### The effective hole mass, minimum direct gap and effective electron mass of crystals of space group R3m

Using PBEsol in Quantum ESPRESSO, we obtain the effective hole mass, minimum direct gap and effective electron mass of 15 crystals of space group R3m. The table below lists the results. We use crystal structures that were relaxed beforehand with PBE.

```
crystal,hole mass (mₑ),minimum direct gap (eV),electron mass (mₑ)
GaInP2,0.1,0.455,0.056
Zn4CdS5,0.5,1.364,0.149
KClO3,3.3,5.160,1.402
Zn4HgS5,0.4,0.708,0.121
InGaZnO4,1.0,1.031,0.173
KBrO3,1.9,3.838,0.850
Al5As3P2,0.3,1.938,0.320
Si9Ge5,0.1,0.751,0.263
KIO3,0.7,2.511,0.456
Al4SbAs3,0.2,0.537,0.092
YSc3InN5,0.4,1.293,0.351
InBN2,0.3,0.754,0.151
BaPbSeS,0.4,1.611,0.246
Al4AsP3,0.3,2.150,0.321
Zn5Te3Se2,0.2,0.407,0.068
```

The series KClO3 3.3 mₑ, KBrO3 1.9 mₑ, KIO3 0.7 mₑ replaces one element by the next one down its group, and the effective hole mass decreases at every step. Where the minimum direct gap is larger, the effective hole mass is mostly larger too. The tendency does not hold for Al4AsP3 and InGaZnO4. With 2.150 eV against 1.031 eV, Al4AsP3 has the larger minimum direct gap, yet its effective hole mass is smaller: 0.3 mₑ against 1.0 mₑ. Averaged over the 3 crystals that contain potassium, the effective hole mass is 2.0 mₑ, compared with 0.3 mₑ for the rest.